This table holds calculated values of the product of resistivity and mean free path, Drude plasma energy and density of states near the Fermi level for 12 crystals that contain ruthenium, obtained with PBEsol in VASP.

```
crystal   structure  resistivity × mean free path (×10⁻¹⁶ Ω m²)  Drude plasma energy (eV)  DOS within 0.2 eV of the Fermi level (states/eV per atom)
RhRu5         P-6m2                                       4.954                     7.921                                                        0.9
CoNi2Ru        R-3m                                       5.271                     6.295                                                        1.4
NiRu5         P-6m2                                       5.519                     7.065                                                        1.0
Cu2Ru          Immm                                       5.784                     6.351                                                        1.0
PtRu2          Immm                                       6.316                     7.001                                                        0.8
TaCo2Ru      P4/mmm                                       6.526                     5.272                                                        1.0
NbAlPtRu       P4mm                                       8.893                     5.151                                                        0.7
Al4CuRu        I422                                       9.626                     5.771                                                        0.5
IrRuGePb       P4mm                                      12.001                     4.660                                                        0.6
ZrRu      CsCl type                                      15.836                     4.943                                                        0.3
RuB2           Pmmn                                      18.961                     3.607                                                        0.2
RuS2         rutile                                      24.541                     2.823                                                        0.4
```

In most cases, a crystal with a higher density of states near the Fermi level has a smaller product of resistivity and mean free path. NiRu5 and RhRu5 go against this tendency: NiRu5 has the higher density of states near the Fermi level (1.0 states/eV per atom against 0.9 states/eV per atom), yet its product of resistivity and mean free path is larger (5.519 ×10⁻¹⁶ Ω m² against 4.954 ×10⁻¹⁶ Ω m²). The density of states near the Fermi level is highest for CoNi2Ru, at 1.4 states/eV per atom, and lowest for RuB2, at 0.2 states/eV per atom.